Computed values of mean nearest-neighbour distance and minimum direct gap: crystals of space group Fm-3m

The table lists mean nearest-neighbour distance and minimum direct gap for 11 crystals of space group Fm-3m, calculated with LAK in VASP. Unlike the other quantities, the mean atomic mass requires no calculation beyond the formula.

\begin{tabular}{lrrr}
\hline
crystal & mean atomic mass (u) & mean nearest-neighbour distance (Å) & minimum direct gap (eV) \\
\hline
Ca2ZrTiO6 & 32 & 2.1360 & 3.10 \\
Sr2TiSnO6 & 44 & 2.1498 & 3.58 \\
K2TaNbO6 & 45 & 2.1744 & 2.35 \\
MgCd2TeO6 & 47 & 2.0809 & 0.78 \\
Sr2AlBiO6 & 51 & 2.1160 & 0.67 \\
La2ScInO6 & 53 & 2.2239 & 3.35 \\
Cs2NaYCl6 & 59 & 2.8728 & 5.71 \\
Cs2ScAgCl6 & 63 & 2.7753 & 3.88 \\
Cs2NaLaCl6 & 64 & 2.9334 & 5.56 \\
Ba2YTaO6 & 64 & 2.2354 & 4.12 \\
Cs2PtCl6 & 75 & 2.6431 & 2.21 \\
\hline
\end{tabular}

The table shows a tendency for the mean nearest-neighbour distance to be larger in crystals whose minimum direct gap is larger. An exception is Sr2TiSnO6: its minimum direct gap is larger than that of Cs2PtCl6 (3.58 eV against 2.21 eV), but its mean nearest-neighbour distance is smaller (2.1498 Å against 2.6431 Å). The largest mean nearest-neighbour distance in the table belongs to Cs2NaLaCl6 (2.9334 Å), the smallest mean nearest-neighbour distance to MgCd2TeO6 (2.0809 Å).